Here we turn to 10 crystals of space group Pmm2 that contain sulfur. Their band gaps, as listed in the table, come from calculations with PBEsol performed in GPAW. For the structures themselves, a prior relaxation with r2SCAN was used. As for the mean atomic mass, it follows from the formula alone and is not a product of the calculations.

| crystal | mean atomic mass (u) | band gap (eV) |
|---|---|---|
| Zn4SeS3 | 55 | 1.7 |
| ZnCdSeS | 72 | 0.9 |
| Zn2Cd2Te2SeS | 90 | 0.4 |
| CdHgTeS | 118 | 0.0 |
| CdHgSeS | 106 | 0.0 |
| InCuSeS | 72 | 0.0 |
| AlCuSeS | 50 | 0.9 |
| Cd2Hg2Te2SeS | 124 | 0.0 |
| ScCuSeS | 55 | 1.1 |
| Cd4TeSe2S | 96 | 0.3 |

- Taken together, the 3 crystals that contain mercury reach a mean band gap of 0.0 eV. For the remaining crystals the mean is 0.8 eV.
- The table shows a general tendency for the mean atomic mass to decrease with increasing band gap, even if individual crystals depart from it.
- Counter to this trend, the band gap of Cd4TeSe2S (0.3 eV) is larger than that of InCuSeS (0.0 eV), and yet the mean atomic mass of Cd4TeSe2S (96 u) is higher than that of InCuSeS (72 u).